### Calculated distance to the site's neighbours and change in volume per atom of point defects in crystals that contain selenium

Below are 8 point defects in crystals that contain selenium with their distance to the site's neighbours and change in volume per atom, each calculated in VASP using PBE+D3(BJ).

```
crystal,crystal structure,defect,mean distance to neighbours (Å),change in volume (%)
BiSb3Te3Se3,Cm,"As-doped, cell of 30 atoms",2.9524,-1.1
Sb6Te4Se3S2,P1,"As-doped, cell of 30 atoms",2.9006,-2.5
Mo2SeS3,P3m1,"Cl-doped, cell of 24 atoms",2.5182,0.3
WMoSeS3,Cm,8.33% Sb,2.7597,2.5
ZrSe2,CdI2 type,5.56% Sb,2.9165,-0.6
HfSnSe3S,P3m1,"N-doped, cell of 24 atoms",2.1839,-3.3
Sn3Se4S2,P3m1,"Nb-doped, cell of 36 atoms",2.5635,-0.7
GaIn3Se2S2,R3m,"Cl-doped, cell of 32 atoms",2.7339,0.0
```

The distance to the site's neighbours is largest for As-doped BiSb3Te3Se3, at 2.9524 Å, and smallest for N-doped HfSnSe3S, at 2.1839 Å. The table shows no consistent connection between change in volume per atom and distance to the site's neighbours.